**Computed densities of states near the Fermi level of crystals that contain carbon**

The densities of states near the Fermi level shown here were obtained from vdW-DF-cx calculations in SIESTA 5.4.2 for 15 crystals that contain carbon. For the geometry, structures that had previously been relaxed with PBEsol were used. The mean atomic mass was not calculated in the runs. It was worked out from the chemical formula. These calculations did not show whether all of these crystals can actually be made, and some of them exist only on paper.

<table>
<tr><th>crystal</th><th>structure</th><th>mean atomic mass (u)</th><th>DOS within 0.2 eV of the Fermi level (states/eV per atom)</th></tr>
<tr><td>Hf5MoC4</td><td>P-3m1</td><td>103.64</td><td>0.37</td></tr>
<tr><td>ZrHfC2</td><td>R-3m</td><td>73.43</td><td>0.15</td></tr>
<tr><td>Ta2Nb3C5</td><td>P-6m2</td><td>70.07</td><td>0.79</td></tr>
<tr><td>Nb6CN2</td><td>P312</td><td>66.38</td><td>0.34</td></tr>
<tr><td>TaNb3C4</td><td>R-3m</td><td>63.46</td><td>0.36</td></tr>
<tr><td>TiNb4AlC2</td><td>P-6m2</td><td>58.81</td><td>0.79</td></tr>
<tr><td>Ta2V3C5</td><td>P-6m2</td><td>57.48</td><td>0.96</td></tr>
<tr><td>Zr5Al2C3</td><td>R-3m</td><td>54.61</td><td>0.30</td></tr>
<tr><td>TiMo2CN2</td><td>P-3m1</td><td>46.63</td><td>0.48</td></tr>
<tr><td>TiNb2CN2</td><td>P-3m1</td><td>45.62</td><td>0.42</td></tr>
<tr><td>V6CN2</td><td>P312</td><td>38.41</td><td>0.50</td></tr>
<tr><td>LaB2C2</td><td>P4/mbm</td><td>36.91</td><td>0.20</td></tr>
<tr><td>Ti4CN</td><td>I-4m2</td><td>36.25</td><td>0.51</td></tr>
<tr><td>Si3GeC2</td><td>I-4m2</td><td>30.15</td><td>0.19</td></tr>
<tr><td>TiC</td><td>P6_3/mmc</td><td>29.94</td><td>0.12</td></tr>
</table>

Ta2V3C5 had the highest density of states near the Fermi level of all the crystals, 0.96 states/eV per atom, whereas the density of states near the Fermi level of TiC was the lowest, 0.12 states/eV per atom. The density of states near the Fermi level and the mean atomic mass did not appear to be related in any clear way. The mean density of states near the Fermi level was 0.70 states/eV per atom for the 3 crystals that contain tantalum and 0.36 states/eV per atom for the remaining ones.